# Crystals that contain nitrogen: volume per atom and density

This table covers 13 crystals that contain nitrogen. Their volume per atom and density were calculated in VASP 6.6.1 at the r2SCAN level. Unlike the other columns, the mean atomic mass follows directly from the formula.

| crystal | volume per atom (Å³) | mean atomic mass (u) | density (g/cm³) |
|---|---|---|---|
| TaWN2 (Cm) | 12.256 | 98.2 | 13.30 |
| TaNb2N3 (I4/mmm) | 10.763 | 68.1 | 10.51 |
| In4PN3 (Pm) | 17.831 | 66.5 | 6.20 |
| HfTi2Nb2C2N3 (Imm2) | 10.712 | 52.6 | 8.15 |
| YScIn2N4 (Pmm2) | 12.886 | 52.4 | 6.76 |
| Cu4SnN4 (P-43m) | 11.907 | 47.7 | 6.65 |
| Sc3In2As3N8 (Pm) | 15.168 | 43.8 | 4.80 |
| Ti2Nb2CN3 (I4/mmm) | 10.335 | 41.9 | 6.74 |
| YSc4InN6 (Amm2) | 14.309 | 39.0 | 4.52 |
| Ca3PN (Pm-3m) | 20.909 | 33.0 | 2.62 |
| RbN3 (P4/mmm) | 19.481 | 31.9 | 2.72 |
| B4As2PN (R3m) | 11.322 | 29.8 | 4.36 |
| Al2PN (R3m) | 14.976 | 24.7 | 2.74 |

Broadly, a higher density goes with a smaller volume per atom in this set. TaWN2 runs against this trend: its density is higher than that of Ti2Nb2CN3 (13.30 g/cm³ against 6.74 g/cm³), yet its volume per atom, at 12.256 Å³, is larger than the 10.335 Å³ of Ti2Nb2CN3.

Heavier atoms explain why TaWN2 is denser than Ti2Nb2CN3 despite its larger volume per atom. The mean atomic mass is 98.2 u for TaWN2 and 41.9 u for Ti2Nb2CN3. Likewise, the volume per atom of In4PN3 is larger than that of B4As2PN (17.831 Å³ against 11.322 Å³), even though In4PN3 has the higher density, 6.20 g/cm³ compared with 4.36 g/cm³. In4PN3 is the denser of the two even though it has the larger volume per atom. The reason is that its atoms are heavier on average, 66.5 u against 29.8 u for B4As2PN.

Calculations of this kind do not show whether all of these crystals can be made, and some exist only on paper.